# Table of volume per atom and density of states near the Fermi level for crystals that contain nickel

Listed below are 11 crystals that contain nickel with their volume per atom and density of states near the Fermi level, as obtained from PBE calculations in CP2K. The mean atomic mass listed in the table follows from the formula of each crystal rather than from the computed results. Volumes from PBE are usually slightly larger than measured ones, which makes the densities slightly too low.

```
crystal      structure  volume per atom (Å³)  mean atomic mass (u)  DOS within 0.2 eV of the Fermi level (states/eV per atom)
NbNiCu2          F-43m                13.303                  69.7                                                        0.9
CdNi3C           Pm-3m                11.552                  60.1                                                        0.9
TaNiSi2         I4/mmm                13.582                  74.0                                                        0.8
ZnNi3B           Pm-3m                11.181                  50.5                                                        0.7
Ni3MoSi2Ge2         Pm                13.876                  59.2                                                        0.5
NiPtSn2          P-3m1                19.581                 122.8                                                        0.5
Co3NiSi2Ge2         Pm                12.690                  54.6                                                        0.4
CoNiRuSi6         Imm2                13.750                  43.0                                                        0.4
Al4NiCu2Ru        Pmmm                13.128                  49.3                                                        0.4
Ni3PtSi4          Amm2                12.557                  60.4                                                        0.3
Ni3RuSi2Ge2         Pm                13.432                  59.8                                                        0.3
```

From these values, no systematic dependence of the volume per atom on the mean atomic mass can be identified. Of all entries, NiPtSn2 has the largest volume per atom, at 19.581 Å³, and ZnNi3B the smallest, at 11.181 Å³.